## Band gap and electron affinity of films with (001) faces: calculated values

Using GPAW 26.7.0 with PBEsol, I calculated the band gap and electron affinity of 6 films with (001) faces, and these are the values.

```
crystal	crystal structure	film	band gap (eV)	electron affinity (eV)
C(001)	Ia-3	4.5 Å, H-capped	2.79	1.1
AlH3(001)	Pnnm	8.6 Å	2.09	3.6
GeO2(001)	rutile	11.6 Å	0.65	6.3
Si(001)	diamond	13.6 Å, H-capped	0.91	4.0
Ge(001)	diamond	4.3 Å, H-capped	2.09	3.3
Ta2VN5(001)	–	10 Å, V at the surface	0.92	4.6
```

Crystals with a larger electron affinity mostly have a smaller band gap. An exception to this tendency: Ta2VN5(001) has an electron affinity of 4.6 eV, above the 4.0 eV of Si(001), but its band gap (0.92 eV) is larger than that of Si(001) (0.91 eV).